The table lists the volume per atom, minimum direct gap and density of 12 crystals that contain arsenic, calculated with LDA in CP2K.

```
crystal            volume per atom (Å³)  minimum direct gap (eV)  density (g/cm³)
Ga7SbAs6 (I-4m2)                   23.0                      0.2              5.5
GaInAsP (P-4m2)                    23.5                      0.3              5.1
In6AsP5 (P-4m2)                    25.3                      0.3              5.0
AlGa3SbAs3 (Pmm2)                  23.6                      0.4              5.1
AlGa2BAs4 (Cm)                     19.8                      0.7              5.0
CdAs2 (I4_122)                     24.1                      0.8              6.0
AlGa2As2P (P3m1)                   21.4                      1.0              4.5
Al3InAs4 (Amm2)                    23.5                      1.2              4.4
Al5GaAs6 (P3m1)                    22.3                      1.3              4.1
Al2Ga2AsP3 (Amm2)                  20.4                      1.4              3.7
Al2GaAsP2 (P3m1)                   20.7                      1.5              3.5
Al2GaAs2P (Imm2)                   21.5                      1.7              3.9
```

Of these crystals, Al2GaAs2P has the largest minimum direct gap, at 1.7 eV, and Ga7SbAs6 the smallest minimum direct gap, at 0.2 eV. As a rule, the minimum direct gap is smaller where the density is higher. CdAs2 and In6AsP5 run against the tendency. CdAs2 has the higher density, 6.0 g/cm³ against 5.0 g/cm³, yet the larger minimum direct gap, 0.8 eV against 0.3 eV. The 8 crystals that contain aluminium have a mean minimum direct gap of 1.1 eV, the others one of 0.4 eV.